## Table of band gap, effective hole mass and density for crystals of space group R3m that contain chlorine

The table lists band gap, effective hole mass and density for 16 crystals of space group R3m that contain chlorine, calculated at the PBEsol level with VASP 6.6.1.

| crystal | band gap (eV) | hole mass (mₑ) | density (g/cm³) |
|---|---|---|---|
| Na3LiICl3 | 2.739 | 0.64 | 2.776 |
| LiAgCl2 | 2.222 | 1.91 | 3.395 |
| Cs4NaLiGa2Cl12 | 3.219 | 1.77 | 3.474 |
| RbYBr2Cl2 | 4.021 | 1.18 | 3.600 |
| KYBr2Cl2 | 3.998 | 1.05 | 3.347 |
| CsRbLiInCl6 | 3.338 | 1.53 | 3.427 |
| BaSnPCl | 1.080 | 0.86 | 4.338 |
| NaYBr2Cl2 | 3.777 | 0.92 | 3.495 |
| RbClO3 | 5.130 | 3.11 | 3.249 |
| CsRb3Li2In2Cl12 | 3.326 | 1.51 | 3.318 |
| Rb2TeBr3Cl3 | 2.131 | 1.62 | 3.706 |
| CoAgAsCl | 0.469 | 4.09 | 6.797 |
| KClO3 | 5.022 | 2.66 | 2.508 |
| NaAsNCl | 1.139 | 0.67 | 3.884 |
| CsYBr2Cl2 | 4.001 | 1.43 | 3.781 |
| CaSnNCl | 1.701 | 0.80 | 4.266 |

A larger band gap generally goes with a lower density across these crystals. Compare RbYBr2Cl2 with Na3LiICl3: the band gap is 4.021 eV against 2.739 eV, while the density is 3.600 g/cm³ against 2.776 g/cm³, so the density of RbYBr2Cl2 is higher despite its larger band gap. The comparison of CsYBr2Cl2 with LiAgCl2 gives one more exception. Although CsYBr2Cl2 has the larger band gap of the two, 4.001 eV against 2.222 eV, its density of 3.781 g/cm³ is higher than the 3.395 g/cm³ found for LiAgCl2. The density of CoAgAsCl, 6.797 g/cm³, is the highest density listed, while that of KClO3, 2.508 g/cm³, is the lowest density.